**Results for point defects in crystals that contain germanium: change in volume per atom and distance to the site's neighbours**

Using GPAW 26.7.0 at the r2SCAN level, we calculated the change in volume per atom and distance to the site's neighbours of 13 point defects in crystals that contain germanium. The results are tabulated below.

| crystal | crystal structure | defect | change in volume (%) | mean distance to neighbours (Å) |
|---|---|---|---|---|
| Si3Ge4Sn | Cm | 25% C | -14.2 | 2.1288 |
| GeTe | R3m | V-doped, cell of 32 atoms | -1.1 | 2.9341 |
| BaPtGe | P2_13 | 25% K | -0.7 | 3.8022 |
| Si4Ge3 | Cm | 6.25% P | -0.5 | 2.3987 |
| Si5GeSn4 | Cm | 25% Sb | 0.5 | 2.6547 |
| SiGe4 | C2/m | 16.7% As | 1.2 | 2.5048 |
| Pt2Ir2Si3Ge | Pm | 16.7% As | 1.5 | 2.6352 |
| Ge3As4 | I-43d | Ce-doped, cell of 28 atoms | 2.1 | 2.8830 |
| Si11Ge | Pmm2 | Mg-doped, cell of 24 atoms | 2.1 | 2.7705 |
| SiGe5 | P-3m1 | 10% In | 3.4 | 2.6312 |
| ZrHfGe2O8 | I-4 | In-doped, cell of 24 atoms | 3.8 | 2.0312 |
| NaGe5 | P-42_1m | 10% In | 4.7 | 2.9371 |
| SiGe3O8 | P2/m | 12.5% Cl | 28.4 | 2.5603 |

Of the crystals listed, SiGe3O8 with 12.5% Cl has the largest change in volume per atom (28.4 %) and Si3Ge4Sn with 25% C the smallest (-14.2 %). There is no obvious connection between the change in volume per atom and the distance to the site's neighbours of these crystals.